Calculated bulk modulus, elastic constant C13 and volume per atom for crystals of four elements

Listed below are 10 crystals of four elements together with their bulk modulus, elastic constant C13 and volume per atom. The values come from PET-OMat-S calculations performed in UPET. These results do not indicate whether every crystal listed can be made. Some of them exist only on paper.

```
crystal      structure  bulk modulus (GPa)  C13 (GPa)  volume per atom (Å³)
Ti2CrC2N          I4mm              247.47        124                 9.562
Li2Co3Ni3C2      P-4m2              169.72         77                10.333
ZrHfTiN3          P3m1              243.42        168                11.177
Si4Ge3SnC8         R3m              174.34         53                11.830
Ta2W3MoN6         P3m1              263.74        253                12.323
Ti3Al2W3C4       P-3m1              199.85        122                12.469
Sr2ScVO6        P4/mmm              140.58         72                12.836
Ba2TaSbO6       P4/mmm              118.83         66                15.567
HfZnCu2S4          I-4               74.43         66                20.115
NiAgPI             R3m               59.98         47                21.066
```

The elastic constants C13 range from 47 GPa for NiAgPI to 253 GPa for Ta2W3MoN6. A higher bulk modulus usually goes with a higher elastic constant C13 in this table. One departure concerns Si4Ge3SnC8 and Sr2ScVO6. The bulk modulus is 174.34 GPa for Si4Ge3SnC8 and 140.58 GPa for Sr2ScVO6, while the elastic constant C13 is 53 GPa and 72 GPa respectively, so the elastic constant C13 of Si4Ge3SnC8 is lower despite the higher bulk modulus. The 3 crystals that contain nitrogen have a mean elastic constant C13 of 182 GPa, compared with 72 GPa for the others.